Computed Fermi velocity and maximum atomic spin moment of crystals of space group R-3m

The table lists the Fermi velocity and maximum atomic spin moment of 15 crystals of space group R-3m, which we calculate with PBE in SIESTA.

```json
[
  {"crystal": "Fe2SO", "mean Fermi velocity (×10⁵ m/s)": 1.414, "max. spin moment of an atom (μB)": 3.12},
  {"crystal": "FePd", "mean Fermi velocity (×10⁵ m/s)": 3.635, "max. spin moment of an atom (μB)": 3.01},
  {"crystal": "VMnN2", "mean Fermi velocity (×10⁵ m/s)": 3.637, "max. spin moment of an atom (μB)": 2.82},
  {"crystal": "MnCu", "mean Fermi velocity (×10⁵ m/s)": 3.324, "max. spin moment of an atom (μB)": 2.69},
  {"crystal": "MgCoO2", "mean Fermi velocity (×10⁵ m/s)": 1.221, "max. spin moment of an atom (μB)": 2.58},
  {"crystal": "MnMo", "mean Fermi velocity (×10⁵ m/s)": 3.970, "max. spin moment of an atom (μB)": 2.19},
  {"crystal": "Co2PtRh", "mean Fermi velocity (×10⁵ m/s)": 3.289, "max. spin moment of an atom (μB)": 1.93},
  {"crystal": "CoPt", "mean Fermi velocity (×10⁵ m/s)": 3.808, "max. spin moment of an atom (μB)": 1.90},
  {"crystal": "Co3Pd", "mean Fermi velocity (×10⁵ m/s)": 2.867, "max. spin moment of an atom (μB)": 1.78},
  {"crystal": "Co2RhIr", "mean Fermi velocity (×10⁵ m/s)": 3.376, "max. spin moment of an atom (μB)": 1.74},
  {"crystal": "CoRu", "mean Fermi velocity (×10⁵ m/s)": 3.952, "max. spin moment of an atom (μB)": 1.17},
  {"crystal": "InCo", "mean Fermi velocity (×10⁵ m/s)": 2.826, "max. spin moment of an atom (μB)": 0.97},
  {"crystal": "Ni3Pt", "mean Fermi velocity (×10⁵ m/s)": 2.646, "max. spin moment of an atom (μB)": 0.73},
  {"crystal": "Ni3Sn", "mean Fermi velocity (×10⁵ m/s)": 1.741, "max. spin moment of an atom (μB)": 0.66},
  {"crystal": "Ni3Ru", "mean Fermi velocity (×10⁵ m/s)": 2.367, "max. spin moment of an atom (μB)": 0.55}
]
```

At 3.970 ×10⁵ m/s, the Fermi velocity of MnMo exceeds that of every other crystal here, and at 1.221 ×10⁵ m/s, the Fermi velocity of MgCoO2 falls below all the rest. Sorting by the maximum atomic spin moment leaves the Fermi velocity without any clear pattern. Splitting the table, we find a mean Fermi velocity of 3.644 ×10⁵ m/s for the 3 crystals that contain manganese and of 2.762 ×10⁵ m/s for all others.